### Crystals of space group P-6m2: band gaps from calculation

Using VASP, the band gaps of the 11 crystals of space group P-6m2 collected in this table were computed with HSE06. All crystal structures were relaxed beforehand with rev-vdW-DF2. Unlike the other columns, the mean atomic mass comes from the formula alone, not from the calculations. It should be kept in mind that such calculations do not tell whether every one of these crystals can be made. Several exist only on paper.

| crystal | mean atomic mass (u) | band gap (eV) |
|---|---|---|
| MgPbSeS | 85.63 | 1.703 |
| WMo3Se8 | 91.95 | 1.371 |
| W2Se3S | 106.11 | 1.125 |
| GaTe | 98.66 | 0.917 |
| WMoTe2Se2 | 115.49 | 0.716 |
| ZnPbSe2 | 107.63 | 0.466 |
| TiMoTe2S2 | 77.19 | 0.000 |
| ZnPbSeS | 95.90 | 0.000 |
| WSnSe4 | 103.07 | 0.000 |
| W3SnTe2Se6 | 116.60 | 0.000 |
| B2PN | 16.65 | 0.000 |

For these entries, knowing the mean atomic mass does not allow the band gap to be judged in any clear way. The crystals WMoTe2Se2 and W3SnTe2Se6 have almost the same mean atomic mass, 115.49 u and 116.60 u, but clearly different values of band gap, 0.716 eV and 0.000 eV.